This page collects 16 crystals that contain silicon together with their density and volume per atom, which we calculated with PBE using VASP. While the other values are calculated, the mean atomic mass is read off from the composition given by the formula.

| crystal | mean atomic mass (u) | density (g/cm³) | volume per atom (Å³) |
|---|---|---|---|
| Si2Ge3Pb (Pmn2_1) | 80.2 | 5.3 | 25.210 |
| Mg14SiSb (Amm2) | 30.6 | 2.3 | 22.331 |
| Si3Ge (P2/m) | 39.2 | 3.1 | 21.137 |
| Si9Ge (I-4m2) | 32.5 | 2.6 | 20.720 |
| LaNiSi (I4_1md) | 75.2 | 6.1 | 20.507 |
| LaNi2SiPb (I4mm) | 98.3 | 8.4 | 19.504 |
| ScNbSi4 (Amm2) | 41.7 | 4.4 | 15.788 |
| HfPtSi2 (Pmn2_1) | 107.4 | 11.4 | 15.674 |
| SiGeO4 (F222) | 27.5 | 3.0 | 15.348 |
| SiGeSN2 (Cm) | 32.2 | 3.5 | 15.130 |
| Si2Sb3AsO14 (P3) | 36.0 | 4.0 | 14.778 |
| PdPtSi2 (P4/mmm) | 89.4 | 10.2 | 14.514 |
| Nb2MoSi6 (Immm) | 50.0 | 5.8 | 14.399 |
| CoIrSi2 (Pmn2_1) | 76.8 | 9.7 | 13.089 |
| NiRuSiGe (P1) | 65.1 | 8.3 | 13.068 |
| Ti2SiCN2 (P3m1) | 27.3 | 4.9 | 9.259 |

On the whole, the density follows the mean atomic mass: where the mean atomic mass is higher, the density tends to be higher too. The tendency does not hold for Si3Ge and Ti2SiCN2. Although the mean atomic mass of Si3Ge is higher (39.2 u against 27.3 u), its density is lower than that of Ti2SiCN2 (3.1 g/cm³ against 4.9 g/cm³). Density is the mean atomic mass divided by the volume per atom, so the lower density of Si3Ge compared with Ti2SiCN2, despite its heavier atoms, comes down to space: 21.137 Å³ per atom for Si3Ge against 9.259 Å³ for Ti2SiCN2. Of all the crystals in the table, HfPtSi2 has the highest density at 11.4 g/cm³, while Mg14SiSb has the lowest at 2.3 g/cm³.